For 9 crystals of space group Pmm2 we calculated the volume per atom and density with PBEsol in VASP, and the table collects those values. The mean atomic mass column is just worked out from the formula of each crystal.

<table>
<tr><th>crystal</th><th>volume per atom (Å³)</th><th>mean atomic mass (u)</th><th>density (g/cm³)</th></tr>
<tr><td>Hf3Nb5N8</td><td>10.7</td><td>69.50</td><td>10.74</td></tr>
<tr><td>Ta3CN2</td><td>11.5</td><td>97.15</td><td>14.05</td></tr>
<tr><td>TiRuMo2CN</td><td>11.7</td><td>61.14</td><td>8.70</td></tr>
<tr><td>Ru12WMo3</td><td>13.8</td><td>105.28</td><td>12.66</td></tr>
<tr><td>Cu3Pd3Sn2</td><td>14.8</td><td>93.41</td><td>10.45</td></tr>
<tr><td>In2NiAu4Sn</td><td>19.0</td><td>149.37</td><td>13.05</td></tr>
<tr><td>Zn2BeHgTe4</td><td>27.9</td><td>106.35</td><td>6.33</td></tr>
<tr><td>Ga3InSb4</td><td>30.0</td><td>101.38</td><td>5.60</td></tr>
<tr><td>Ca3BiP</td><td>33.5</td><td>72.04</td><td>3.57</td></tr>
</table>

Among these crystals, Ca3BiP has the largest volume per atom, 33.5 Å³, while Hf3Nb5N8 has the smallest, 10.7 Å³. A crystal with a larger volume per atom here usually has a lower density, though it isn't a strict rule. If you compare In2NiAu4Sn with TiRuMo2CN, it goes against the trend. In2NiAu4Sn has the larger volume per atom (19.0 Å³ against 11.7 Å³), and still its density (13.05 g/cm³) is higher than that of TiRuMo2CN (8.70 g/cm³). Although In2NiAu4Sn has the larger volume per atom, it is the denser of the two. The reason is that its atoms are heavier on average, 149.37 u against 61.14 u for TiRuMo2CN, and density is mean atomic mass divided by volume per atom. For the volume per atom, the 3 crystals that contain nitrogen give a mean of 11.3 Å³, and all the others a mean of 23.2 Å³. Compare Ta3CN2 and TiRuMo2CN. Their volume per atom is nearly the same, 11.5 Å³ and 11.7 Å³, but their density differs clearly, 14.05 g/cm³ against 8.70 g/cm³.